For 9 crystals of space group Fd-3m that contain boron, the table gives formation energy, net spin moment per atom and lattice parameter a. Everything in it was computed with PBE in VASP.

<table>
<tr><th>crystal</th><th>formation energy (eV/atom)</th><th>net moment per atom (μB)</th><th>a (Å)</th></tr>
<tr><td>Cr4Os2B</td><td>0.17</td><td>0.000</td><td>11.082</td></tr>
<tr><td>Cr4Ni2B</td><td>0.08</td><td>0.000</td><td>10.657</td></tr>
<tr><td>Zn6Cr6B</td><td>0.20</td><td>0.000</td><td>11.170</td></tr>
<tr><td>CrCu2W3B</td><td>0.13</td><td>0.068</td><td>11.314</td></tr>
<tr><td>Nb3Cr2FeB</td><td>−0.07</td><td>0.182</td><td>11.617</td></tr>
<tr><td>Mn6W6B</td><td>−0.07</td><td>0.185</td><td>11.032</td></tr>
<tr><td>NbV3Ni2B</td><td>−0.13</td><td>0.282</td><td>11.279</td></tr>
<tr><td>Fe2W4B</td><td>−0.02</td><td>0.464</td><td>11.442</td></tr>
<tr><td>Zr3Fe3B</td><td>−0.22</td><td>0.730</td><td>12.110</td></tr>
</table>

Zn6Cr6B has the highest formation energy in the table (0.20 eV/atom), and Zr3Fe3B has the lowest formation energy (−0.22 eV/atom). There is a general tendency for the net spin moment per atom to be smaller where the formation energy is higher, with some exceptions.

A case that breaks the pattern is Fe2W4B. Its formation energy is higher than that of Nb3Cr2FeB (−0.02 eV/atom vs. −0.07 eV/atom), and still its net spin moment per atom is larger, 0.464 μB against 0.182 μB for Nb3Cr2FeB. For the 5 crystals that contain chromium, the mean formation energy is 0.10 eV/atom. For all the others it is −0.11 eV/atom.